### Work function and density of states near the Fermi level calculated for films that contain titanium

Using VASP 6.6.1, the work function and density of states near the Fermi level were calculated at the PBE level for 12 films that contain titanium, and the values are summarised in the following table.

```
crystal          crystal structure    film  work function (eV)  DOS within 0.2 eV of the Fermi level (states/eV per atom)
TiNbO4(100)                P-42_1m   4.8 Å               4.377                                                      0.521
Ti2NCl(11-20)                P-6m2   9.0 Å               3.398                                                      0.729
Ti3Al2Cu(001)                 P2/m  20.4 Å               4.404                                                      0.975
TiAl4(001)                    Immm   7.0 Å               4.604                                                      1.039
TiH2(110)                 fluorite  14.1 Å               3.171                                                      0.559
Ti2CoNiSi2(100)             Pmn2_1   3.7 Å               4.527                                                      0.889
TiCuSn(10-10)               P6_3mc  15.3 Å               4.497                                                      0.709
TiN(001)                 rock salt   4.3 Å               2.600                                                      0.580
ZrTi2N3(010)                  Immm   4.4 Å               2.606                                                      0.547
TiCo2Sn(110)               Heusler   8.6 Å               4.242                                                      0.699
ZrTi3N4(11-20)                R-3m   6.1 Å               3.102                                                      0.509
TiVC2(10-10)                  R-3m   4.3 Å               4.273                                                      0.636
```

The work function and the density of states near the Fermi level broadly increase together across the table. The comparison of TiNbO4(100) with Ti2NCl(11-20) runs counter to this trend. Although TiNbO4(100) has the larger work function of the two (4.377 eV against 3.398 eV), its density of states near the Fermi level is lower (0.521 states/eV per atom against 0.729 states/eV per atom). Of the crystals considered, TiAl4(001) has the highest density of states near the Fermi level, at 1.039 states/eV per atom, whereas ZrTi3N4(11-20), at 0.509 states/eV per atom, has the lowest.